Using HSE06 in VASP, we computed the net spin moments per atom of 17 crystals of four elements. The table summarizes what came out. Structural relaxation was done separately, with rev-vdW-DF2, ahead of the calculations reported here. Note for newcomers: the mean atomic mass column comes from the chemical formula, not from the calculations.

| crystal | net moment per atom (μB) | mean atomic mass (u) |
|---|---|---|
| Mn2P2CO2 (C2/m) | 0.00 | 30.83 |
| CoIrBi2O6 (P4mm) | 0.07 | 76.51 |
| CdCu2Sn3O6 (P4mm) | 0.07 | 57.64 |
| VW3Se3S5 (P3m1) | 0.08 | 83.31 |
| VSn3SeS7 (P3m1) | 0.08 | 59.21 |
| CoIrSb2O6 (P4mm) | 0.10 | 59.07 |
| HfVSnSe6 (P3m1) | 0.11 | 91.33 |
| ZrVSnS6 (P3m1) | 0.11 | 50.36 |
| ZrVMoS6 (P3m1) | 0.12 | 47.83 |
| HfVSe2S2 (P-3m1) | 0.17 | 75.25 |
| NiSnP2Se6 (C2) | 0.20 | 71.32 |
| Ni2SbPS6 (P31m) | 0.20 | 46.25 |
| NiGeP2Se6 (C2) | 0.20 | 66.71 |
| Ti2CrSe4S2 (P3m1) | 0.25 | 58.64 |
| MnNiP2S6 (C2) | 0.30 | 36.79 |
| Mn2As3P2Cl3 (P31m) | 0.87 | 50.29 |
| Cr2PIBr2 (Pmm2) | 1.00 | 70.28 |

Of the crystals listed, Cr2PIBr2 has the largest net spin moment per atom (1.00 μB) and Mn2P2CO2 has the smallest net spin moment per atom (0.00 μB). No clear trend links net spin moment per atom to mean atomic mass in this set of crystals. Averaged over the 7 crystals that contain phosphorus, the net spin moment per atom is 0.40 μB, compared with 0.12 μB for the remaining crystals.